This brief collects calculated values of shear modulus, formation energy and Debye temperature for 17 crystals of two elements. All calculations were done with r2SCAN in the unnamed plane-wave code.

\begin{tabular}{lrrrr}
\hline
crystal & structure & shear modulus (GPa) & formation energy (eV/atom) & elastic Debye temperature (K) \\
\hline
ZrO2 & P2\_1/c & 92 & -3.75 & 582 \\
LaAs & rock salt & 44 & -1.85 & 289 \\
ZnS & P6\_3mc & 36 & -1.00 & 362 \\
YAu & CsCl type & 33 & -0.94 & 209 \\
TaB2 & P6/mmm & 209 & -0.68 & 650 \\
RuSi & P2\_13 & 114 & -0.66 & 523 \\
NiSi & Pmmn & 79 & -0.41 & 522 \\
Cd3Pd & Cu3Au type & 27 & -0.25 & 208 \\
RhPb & NiAs type & 41 & -0.15 & 221 \\
NiGe2 & fluorite & 36 & -0.11 & 299 \\
Ge3N4 & I-43d & 112 & -0.11 & 651 \\
FeTe2 & Pnnm & 80 & -0.07 & 372 \\
NbW3 & P4/mmm & 126 & -0.06 & 364 \\
NiW & P4/mmm & 107 & 0.12 & 373 \\
CuRu3 & P-6m2 & 128 & 0.12 & 468 \\
VCu2 & Immm & 52 & 0.12 & 367 \\
OsPb & P2\_13 & 45 & 1.09 & 201 \\
\hline
\end{tabular}

The formation energy is highest for OsPb and lowest for ZrO2, with values of 1.09 eV/atom and −3.75 eV/atom. No clear trend links the shear modulus to the formation energy in the data shown.